**Crystals that contain silver: calculated net spin moment per atom, density of states near the Fermi level and maximum atomic orbital moment**

This table gives the net spin moment per atom, density of states near the Fermi level and maximum atomic orbital moment of 6 crystals that contain silver, as obtained from PBEsol+SOC calculations carried out in VASP. All structures were taken from an earlier relaxation with r2SCAN. The mean atomic mass in the table is not a result of the calculations. It follows directly from the chemical formula.

| crystal | net moment per atom (μB) | DOS within 0.2 eV of the Fermi level (states/eV per atom) | max. orbital moment of an atom (μB) | mean atomic mass (u) |
|---|---|---|---|---|
| Ag4Mo (I4/m) | 0.476 | 0.60 | 0.07 | 105.5 |
| Mn2GaAgTe4 (I-42m) | 1.239 | 0.12 | 0.03 | 99.7 |
| MnCuAgSnSe4 (I-4) | 0.614 | 0.11 | 0.02 | 82.6 |
| TlFeAg2S4 (I-4) | 0.536 | 0.42 | 0.05 | 75.5 |
| Al2Ni2Cu3Ag3 (Pm) | 0.042 | 0.56 | 0.03 | 68.6 |
| NiAgO2 (R-3m) | 0.200 | 0.58 | 0.05 | 49.6 |

The maximum atomic orbital moment ranges from 0.02 μB for MnCuAgSnSe4 to 0.07 μB for Ag4Mo. In most cases, a larger maximum atomic orbital moment goes together with a higher density of states near the Fermi level. TlFeAg2S4 is an exception to this trend: its maximum atomic orbital moment is larger than that of Al2Ni2Cu3Ag3 (0.05 μB against 0.03 μB), yet its density of states near the Fermi level is lower (0.42 states/eV per atom against 0.56 states/eV per atom).